The table below lists the ionisation energy, electron affinity and band gap of 9 films with (110) faces, all calculated with LAK in VASP 6.6.1. The structures used here are not relaxed with the present method but had been relaxed earlier with LDA.

```
crystal         crystal structure                     film  ionisation energy (eV)  electron affinity (eV)  band gap (eV)
Cd2Pb5Se7(110)                  –  15 Å, Cd at the surface                    4.96                     4.5           0.41
IrSbS(110)                 Pmn2_1                   12.1 Å                    4.97                     4.5           0.51
Sn2Pb5Se7(110)                  –  15 Å, Sn at the surface                    4.83                     4.3           0.48
BeSe(110)             zinc blende                    5.4 Å                    6.39                     3.8           2.55
KNa2AgH4(110)                   –  10 Å, Ag at the surface                    4.42                     2.7           1.75
LuYN2(110)                 P4/mmm                    4.7 Å                    3.01                     2.0           0.98
KNa2TlH4(110)                   –  10 Å, Tl at the surface                    3.55                     1.5           2.04
KNaH2(110)                      –   10 Å, K at the surface                    4.09                     0.6           3.47
RbKNa2H4(110)                   –  10 Å, Rb at the surface                    3.35                     0.5           2.90
```

The largest band gap in the table belongs to KNaH2(110) (3.47 eV), the smallest to Cd2Pb5Se7(110) (0.41 eV). A larger electron affinity mostly goes together with a smaller band gap in this table, although some crystals depart from this. One departure from the rule is found in BeSe(110), whose electron affinity of 3.8 eV is larger than the 2.0 eV of LuYN2(110), while its band gap of 2.55 eV is larger than the 0.98 eV of LuYN2(110). It is useful to split the table. The 4 crystals that contain potassium average 2.54 eV in band gap, while the others average 0.99 eV.